The table lists the formation energy and mean nearest-neighbour distance of 15 crystals of space group I-4m2, as calculated at the r2SCAN level with VASP 6.6.1.

| crystal | formation energy (eV/atom) | mean nearest-neighbour distance (Å) |
|---|---|---|
| ZnCd2SeS2 | -0.8129 | 2.474 |
| NbAl2Ru | -0.4095 | 2.771 |
| Al3Sb2As | -0.3483 | 2.584 |
| TaAlSiGeO8 | -2.7100 | 1.727 |
| AlGa2SbAs2 | -0.4058 | 2.504 |
| AlIn2Bi2P | -0.1004 | 2.683 |
| SnAsO4 | -1.3415 | 1.995 |
| TaVBi2O8 | -2.2079 | 1.886 |
| HfVCN | -1.1681 | 2.135 |
| MgAl2Ga | 0.0031 | 2.897 |
| Al2In2BN5 | -0.6451 | 1.912 |
| CdPbSeS | -0.6374 | 2.748 |
| Ge2SnPb2C | 0.6600 | 2.521 |
| Ga2InSb2P | -0.2238 | 2.577 |
| CsAlF4 | -3.5498 | 1.912 |

Of all entries, Ge2SnPb2C has the highest formation energy and CsAlF4 the lowest, with 0.6600 eV/atom and -3.5498 eV/atom respectively. Where the formation energy is higher, the mean nearest-neighbour distance is mostly larger too. A departure from this tendency is seen for Ge2SnPb2C and NbAl2Ru. Although the formation energy of Ge2SnPb2C (0.6600 eV/atom) is higher than that of NbAl2Ru (-0.4095 eV/atom), its mean nearest-neighbour distance is smaller, at 2.521 Å against 2.771 Å. When the crystals are divided according to whether they contain oxygen, mean formation energies of -2.0865 eV/atom (for the 3 that do) and -0.6365 eV/atom (for the others) are found. Whether all of these crystals can be made is not shown by calculations of this kind, and some of them exist only on paper.